# Crystals that contain indium: density and volume per atom

Below are the density and volume per atom of 11 crystals that contain indium. Each value was computed with rVV10 in VASP.

\begin{tabular}{lrr}
\hline
crystal & density (g/cm³) & volume per atom (Å³) \\
\hline
AlIn6As2P5 (R3m) & 4.518 & 26.8 \\
In2ICl (Amm2) & 4.704 & 34.6 \\
In4P3N (P-43m) & 4.934 & 23.8 \\
Al2GaIn2N5 (R3m) & 5.346 & 13.2 \\
ScInTe2Se (R3m) & 5.494 & 29.9 \\
Al2GaInO6 (R3) & 5.501 & 10.1 \\
ScGaIn2O6 (P-6m2) & 5.727 & 12.8 \\
Ga3InSbN3 (P3m1) & 6.073 & 16.7 \\
In3GeBiTe7 (P3m1) & 6.418 & 32.8 \\
La3In (Cu3Au type) & 6.598 & 33.4 \\
InBiTe3 (R3m) & 6.779 & 34.6 \\
\hline
\end{tabular}

The density is highest for InBiTe3 (6.779 g/cm³) and lowest for AlIn6As2P5 (4.518 g/cm³). Knowing the volume per atom of a crystal in this table does not allow a useful estimate of its density.

The density follows from two quantities: the mean atomic mass and the volume per atom. Dividing the first (in u) by the second (in Å³) and multiplying by 1.6605 yields g/cm³. Averaged over the 3 crystals that contain tellurium, the density is 6.230 g/cm³, compared with 5.425 g/cm³ for the rest.